## Calculated Fermi velocity, elastic constant C13, density of states near the Fermi level and bulk modulus for crystals of space group P-4m2

This table covers 10 crystals of space group P-4m2. Listed are Fermi velocity, elastic constant C13, density of states near the Fermi level and bulk modulus, calculated at the PBEsol level with the unnamed plane-wave code.

| crystal | mean Fermi velocity (×10⁵ m/s) | C13 (GPa) | DOS within 0.2 eV of the Fermi level (states/eV per atom) | bulk modulus (GPa) |
|---|---|---|---|---|
| VWC2 | 3.8 | 195.9 | 0.61 | 242.6 |
| TaNbC2 | 6.1 | 182.2 | 0.42 | 227.9 |
| AlRuN2 | 2.5 | 217.3 | 0.65 | 227.7 |
| TiAlN2 | 3.1 | 155.1 | 0.55 | 199.8 |
| WGeC2 | 5.5 | 144.9 | 0.48 | 186.5 |
| VAlN2 | 1.9 | 145.0 | 0.66 | 177.4 |
| ZnCuO2 | 1.9 | 140.1 | 0.64 | 145.2 |
| ZnCuS2 | 3.5 | 78.4 | 0.63 | 86.2 |
| GePb2C | 4.5 | 49.5 | 0.32 | 56.7 |
| In2SbAs | 9.6 | 38.5 | 0.41 | 48.5 |

Elastic constant C13 is highest for AlRuN2 (217.3 GPa) and lowest for In2SbAs (38.5 GPa). Elastic constant C13 and bulk modulus tend to rise together: where elastic constant C13 is higher, bulk modulus is usually higher. AlRuN2 and VWC2 do not fit this pattern. Elastic constant C13 is higher for AlRuN2 (217.3 GPa against 195.9 GPa), while its bulk modulus is lower (227.7 GPa against 242.6 GPa).